**Summary of shear modulus, elastic constant C12, mean nearest-neighbour distance and elastic constant C44 for crystals of three elements**

Calculations with MACE-MPA-0 in MACE 0.3.16 gave the shear modulus, elastic constant C12, mean nearest-neighbour distance and elastic constant C44 listed here for 13 crystals of three elements.

| crystal | structure | shear modulus (GPa) | C12 (GPa) | mean nearest-neighbour distance (Å) | C44 (GPa) |
|---|---|---|---|---|---|
| LiAlO2 | P4/mmm | 157 | 28.0 | 1.873 | 197.5 |
| V6PN2 | P-31m | 62 | 152.0 | 2.014 | 73.7 |
| YGaO3 | R3c | 61 | 140.1 | 2.025 | 58.1 |
| V2WC3 | I4/mmm | 152 | 289.3 | 2.058 | 108.6 |
| Ta3WC4 | Pm-3m | 192 | 227.3 | 2.222 | 159.6 |
| NbCu3S4 | P-43m | 24 | 15.4 | 2.346 | 17.9 |
| ZrIn3N4 | Pm-3m | 70 | 119.8 | 2.360 | 78.8 |
| Al3Sb2As | P3m1 | 26 | 37.7 | 2.577 | 23.4 |
| CoPdPt | P3m1 | 80 | 159.6 | 2.625 | 69.9 |
| ScCuTe2 | P3m1 | 22 | 43.4 | 2.666 | 20.6 |
| In3SbAs2 | P3m1 | 18 | 34.0 | 2.710 | 15.7 |
| LaCeCl6 | P-6 | 18 | 19.4 | 2.933 | 25.6 |
| Na6BiAs | P4/mmm | 10 | 1.7 | 3.178 | 21.5 |

On the whole, the elastic constant C44 rose with the shear modulus, though not in every case. One exception was NbCu3S4: its shear modulus was higher than that of LaCeCl6 (24 GPa against 18 GPa), yet its elastic constant C44 was lower (17.9 GPa against 25.6 GPa). Ta3WC4 had the highest shear modulus, 192 GPa, and Na6BiAs the lowest, 10 GPa. Across the table, the 3 crystals that contain arsenic had a mean shear modulus of 18 GPa, and the others one of 84 GPa.